For 7 point defects in crystals that contain nitrogen, the maximum shift of a host atom, density of states near the Fermi level and outward shift of the neighbours come from calculations with PBE in VASP. The table collects them.

```
crystal  crystal structure                                      defect  max. shift of a host atom (Å)  DOS within 0.4 eV of the Fermi level (states/eV per atom)  mean outward shift of neighbours (Å)
AlGaAsN                R3m         Al-on-Ga antisite, cell of 28 atoms                          0.045                                                      0.155                                -0.030
Zr2HfN3             I4/mmm         Hf-on-Zr antisite, cell of 30 atoms                          0.046                                                      0.326                                -0.039
Hf3CN2              I4/mmm                 N vacancy, cell of 29 atoms                          0.077                                                      0.239                                 0.060
TaW2N3               P-62c   W vacancy (site 1 of 2), cell of 35 atoms                          0.116                                                      0.337                                 0.085
WMo7N8                  Cm  Mo vacancy (site 4 of 5), cell of 31 atoms                          0.133                                                      0.430                                -0.003
TaMoN2                P3m1  Ta vacancy (site 1 of 2), cell of 31 atoms                          0.187                                                      0.417                                 0.059
Ba3N              P6_3/mcm                Ba vacancy, cell of 23 atoms                          0.357                                                      0.825                                 0.349
```

The maximum shift of a host atom and the density of states near the Fermi level tend to rise together. A larger maximum shift of a host atom usually comes with a higher density of states near the Fermi level. Compare the N vacancy in Hf3CN2 with the Hf-on-Zr antisite in Zr2HfN3. The maximum shift of a host atom is 0.077 Å for the N vacancy in Hf3CN2 and 0.046 Å for the Hf-on-Zr antisite in Zr2HfN3. The density of states near the Fermi level is 0.239 states/eV per atom for the N vacancy in Hf3CN2 and 0.326 states/eV per atom for the Hf-on-Zr antisite in Zr2HfN3, so it is lower for the crystal with the larger maximum shift of a host atom.